## Crystals that contain oxygen, mean nearest-neighbour distance and density

For 9 crystals that contain oxygen I ran MACE-MPA-0+D3(BJ) calculations in MACE to get the mean nearest-neighbour distance and density. The values are in the table. Mean atomic masses follow from the formulas alone.

| crystal | mean nearest-neighbour distance (Å) | density (g/cm³) | mean atomic mass (u) |
|---|---|---|---|
| Na2ZnGeO4 (C2/m) | 2.06 | 4.9 | 31.0 |
| TiGe3O8 (C2/m) | 1.90 | 5.6 | 32.8 |
| CaZnO2 (P-4m2) | 2.08 | 4.4 | 34.4 |
| HfTi2GeO8 (Imm2) | 1.93 | 6.1 | 39.6 |
| LaNb2AlO8 (C2) | 1.93 | 5.0 | 40.0 |
| Zr2HfTiO8 (P-4m2) | 2.03 | 6.7 | 44.7 |
| TaNbSb2O10 (Pm) | 1.95 | 5.7 | 48.4 |
| GaInCdO4 (R3m) | 2.06 | 6.6 | 51.6 |
| LaLuY2O6 (Pm) | 2.26 | 7.0 | 58.8 |

- The density of LaLuY2O6, 7.0 g/cm³, is the highest density here, while that of CaZnO2, 4.4 g/cm³, is the lowest density.
- On the whole the density goes up with the mean atomic mass, with some exceptions.
- One exception is CaZnO2: its mean atomic mass is higher than that of Na2ZnGeO4 (34.4 u against 31.0 u), yet its density is lower (4.4 g/cm³ against 4.9 g/cm³).
- The lower density of CaZnO2 comes from the space its atoms take. The volume per atom is 13.0 Å³ for CaZnO2 and 10.6 Å³ for Na2ZnGeO4, which more than offsets the heavier atoms of CaZnO2.